Films that contain silicon: ionisation energy, minimum direct gap and electron affinity

This table holds calculated values of the ionisation energy, minimum direct gap and electron affinity for 9 films that contain silicon. The calculations were done in VASP 6.6.1 at the r2SCAN level. The crystal structures were not relaxed with the same method. That step had already been done with PBEsol.

```
crystal          crystal structure                   film  ionisation energy (eV)  minimum direct gap (eV)  electron affinity (eV)
SiC(110)               zinc blende        9.3 Å, H-capped                   5.313                     2.41                    2.90
ZrSiN2F2(010)                    –  7 Å, F at the surface                   6.150                     3.17                    3.00
SiSn(11-20)                   P3m1        6.4 Å, H-capped                   4.871                     1.68                    3.19
SrAl2Si2(11-20)              P-3m1                 12.5 Å                   3.642                     0.89                    3.37
HfSiO4(100)                 P4/nbm                 10.1 Å                   7.867                     4.52                    3.37
SiGeSn(100)                   C2/m        6.2 Å, H-capped                   4.841                     1.32                    3.57
SiGe(100)                     Iba2       10.2 Å, H-capped                   4.248                     0.26                    3.99
MgSiAs2(110)                 I-42d                 10.5 Å                   5.416                     1.14                    4.28
SiC3(11-20)                    R3m                  5.6 Å                   5.191                     0.52                    4.67
```

Crystals with a higher ionisation energy mostly have a larger minimum direct gap as well, although this is a tendency rather than a strict rule. An exception appears with MgSiAs2(110) and SiSn(11-20). The minimum direct gap of MgSiAs2(110) is smaller (1.14 eV, against 1.68 eV for SiSn(11-20)), even though MgSiAs2(110) has the higher ionisation energy (5.416 eV, against 4.871 eV). The highest ionisation energy in the table belongs to HfSiO4(100) (7.867 eV). The lowest ionisation energy belongs to SrAl2Si2(11-20) (3.642 eV).